Here we list density and volume per atom for 19 crystals that contain tantalum. The calculations used r2SCAN and were run in VASP. The mean atomic mass is not a calculated result. It follows from the formula.

| crystal | mean atomic mass (u) | density (g/cm³) | volume per atom (Å³) |
|---|---|---|---|
| Ta2H (C2/m) | 121.0 | 15.8 | 12.73 |
| Ta2N (rutile) | 125.3 | 15.3 | 13.58 |
| TaN (WC type) | 97.5 | 15.0 | 10.82 |
| TaRu (CsCl type) | 141.0 | 14.8 | 15.78 |
| TaO (P4/mmm) | 98.5 | 14.6 | 11.20 |
| HfTaN2 (R-3m) | 96.9 | 14.6 | 11.04 |
| Ta2Si (I4/mcm) | 130.0 | 13.5 | 16.04 |
| TaSb (CsCl type) | 151.4 | 12.8 | 19.66 |
| TaAs (I4_1md) | 127.9 | 12.2 | 17.40 |
| TaO (zinc blende) | 98.5 | 12.0 | 13.59 |
| Ta2In (antifluorite) | 158.9 | 12.0 | 21.98 |
| TaAs (rock salt) | 127.9 | 11.8 | 18.02 |
| TaCN (P4/nmm) | 69.0 | 10.9 | 10.54 |
| TaAs (P6/mmm) | 127.9 | 10.6 | 20.03 |
| TaSi2 (P6_222) | 79.0 | 9.1 | 14.42 |
| TaCuN2 (R-3m) | 68.1 | 9.1 | 12.43 |
| Ta2O5 (Pmmm) | 63.1 | 8.0 | 13.09 |
| LiTaO3 (R3c) | 47.2 | 7.4 | 10.53 |
| TaSi2 (Pn-3m) | 79.0 | 4.4 | 29.68 |

- Among these crystals, the volume per atom of TaSi2 (Pn-3m) is largest, at 29.68 Å³. The volume per atom of LiTaO3 is smallest, at 10.53 Å³.
- Sorting by mean atomic mass roughly sorts by volume per atom too. Crystals with a higher mean atomic mass mostly have a larger volume per atom.
- The trend does not hold for TaRu and TaSi2 (Pn-3m). Mean atomic mass: 141.0 u for TaRu, 79.0 u for TaSi2 (Pn-3m). Volume per atom: 15.78 Å³ for TaRu, 29.68 Å³ for TaSi2 (Pn-3m). So TaRu has the higher mean atomic mass, but its volume per atom is smaller.
- The 3 crystals that contain silicon have a mean volume per atom of 20.05 Å³. The others have a mean of 14.53 Å³.